## Table of work function, surface energy and mean nearest-neighbour distance for a set of films that contain gold

Listed below are the work function, surface energy and mean nearest-neighbour distance of 11 films that contain gold. All values are calculated, with r2SCAN as the method and the unnamed code as the program.

```
crystal	crystal structure	film	work function (eV)	surface energy (J/m²)	mean nearest-neighbour distance (Å)
TiAu4(100)	I4/m	9.7 Å	5.04	1.647	2.753
AuO(001)	C2/c	7.7 Å	5.91	1.210	1.985
Al2In2CoAu(11-20)	R-3m	8.4 Å	4.34	1.122	2.478
Ag8Au(100)	I4/mmm	8.6 Å	4.07	1.077	2.826
Li2Mg4CoAu(11-20)	R-3m	11.3 Å	3.86	0.992	2.675
Zn5Au(10-10)	P-62m	8.2 Å	4.01	0.969	2.597
AuPtSn2(11-20)	P-3m1	8.6 Å	4.63	0.922	2.701
AuSnAs(100)	C2	13.3 Å	4.97	0.503	2.551
InAuSn(0001)	R-3m	15.3 Å	4.27	0.409	2.850
NiAuSn8(010)	C222	11.6 Å	4.21	0.377	2.692
AuPd2Te6(11-20)	P-31m	14.2 Å	4.63	0.259	2.680
```

Of the crystals in the table, InAuSn(0001) has the largest mean nearest-neighbour distance, at 2.850 Å, and AuO(001) the smallest, at 1.985 Å. The values of work function and mean nearest-neighbour distance do not appear to be related in any systematic way here.